For 10 crystals that contain oxygen, the table gives the band gaps as obtained from HSE06@PBE calculations carried out with GPAW 26.7.0. These calculations start from structures relaxed with PBE, not with the method used for the properties themselves. The mean atomic mass in the table is not a result of the calculations but follows directly from the chemical formula.

```
crystal        structure  mean atomic mass (u)  band gap (eV)
SnPbO2               R3m                 89.48            1.7
AlGaO3              R-3c                 28.94            4.5
Al3InO6               R3                 29.18            5.2
TaClO2            P4/mmm                 62.10            3.0
NaLaSn2O6           C2/m                 49.53            3.9
Ag2CO3              C2/m                 45.96            1.9
Mg2ZnCdSn4O12         Pm                 44.66            2.9
NaYO2           I4_1/amd                 35.97            5.8
Zr2TeSO2            P2_1                 62.35            2.7
RbLaMgMoO6         F-43m                 44.06            3.8
```

The largest band gap in the table belongs to NaYO2 (5.8 eV), the smallest to SnPbO2 (1.7 eV). Crystals with a higher mean atomic mass tend to have a smaller band gap, although the trend is not without exceptions. The trend does not hold for TaClO2 and Ag2CO3. With 62.10 u, TaClO2 has the higher mean atomic mass (against 45.96 u for Ag2CO3), but its band gap is larger: 3.0 eV against 1.9 eV.